## Crystals that contain molybdenum: calculated mean nearest-neighbour distance and density

We consider 9 crystals that contain molybdenum. Their mean nearest-neighbour distance and density were calculated at the PET-OMat-S level with UPET and are listed in the table. The mean atomic mass is given for reference and follows from the formula, not from the calculations.

| crystal | structure | mean nearest-neighbour distance (Å) | mean atomic mass (u) | density (g/cm³) |
|---|---|---|---|---|
| MoO3 | P2_1/c | 1.761 | 35.99 | 4.25 |
| AlMo2B2 | Cmmm | 2.133 | 48.10 | 7.20 |
| CrW2MoC4 | Pmm2 | 2.150 | 70.46 | 11.69 |
| Ta3CrMo2N6 | C2/m | 2.157 | 72.57 | 11.81 |
| CrMoTe2C2 | P2/m | 2.180 | 71.19 | 7.08 |
| NbMoCN | P4/mmm | 2.197 | 53.72 | 8.31 |
| TiNbMo2 | C2/m | 2.724 | 83.17 | 8.39 |
| Ta3NbMo4 | P4/mmm | 2.798 | 127.44 | 12.54 |
| Au4Mo | C2/m | 2.853 | 176.77 | 16.82 |

The values of the mean nearest-neighbour distance span a range between MoO3, at 1.761 Å, and Au4Mo, at 2.853 Å. A higher mean atomic mass is mostly accompanied by a larger mean nearest-neighbour distance in this set, though not in every case. Ta3CrMo2N6 runs against this trend. Its mean atomic mass is higher than that of NbMoCN (72.57 u against 53.72 u), yet its mean nearest-neighbour distance is smaller (2.157 Å against 2.197 Å).